# Calculated maximum atomic spin moments for crystals that contain nickel

This entry collects maximum atomic spin moments of 16 crystals that contain nickel. We calculated everything with LDA, using SIESTA 5.4.2. All geometries had been relaxed with PBEsol before this step. Mean atomic mass comes straight from the formula, not from the calculations.

| crystal | structure | max. spin moment of an atom (μB) | mean atomic mass (u) |
|---|---|---|---|
| NiIr | P-3m1 | 0.045 | 125.5 |
| CoNi | WC type | 1.578 | 58.8 |
| CoNi | P4/nmm | 1.575 | 58.8 |
| Al8Co3Ni2Cu3 | Pmm2 | 0.294 | 43.8 |
| ZnNiO2 | R-3m | 1.461 | 39.0 |
| Fe3CoNi3 | Imm2 | 2.518 | 57.5 |
| Ni3Pt | Cmmm | 0.750 | 92.8 |
| Mn2CoNi | Pmmm | 1.940 | 56.9 |
| CoNiCu3Pt | P4mm | 1.651 | 83.9 |
| MnFe2Ni5 | C222 | 2.612 | 57.5 |
| MnCoNi6 | Amm2 | 2.785 | 58.3 |
| FeNi6Pt | Fm-3m | 2.977 | 75.4 |
| CaCoNiAs2 | I-4m2 | 0.368 | 61.5 |
| MnNi2Pt | Cmmm | 3.358 | 91.9 |
| FeNi4Pd | P-3m1 | 2.532 | 66.2 |
| CoNi | CsCl type | 1.596 | 58.8 |

MnNi2Pt comes out with the largest maximum atomic spin moment, 3.358 μB. The smallest maximum atomic spin moment belongs to NiIr, at 0.045 μB. We see no clear connection between maximum atomic spin moment and mean atomic mass for these crystals. Splitting the table: the 4 crystals that contain manganese average 2.674 μB in maximum atomic spin moment, the rest 1.445 μB.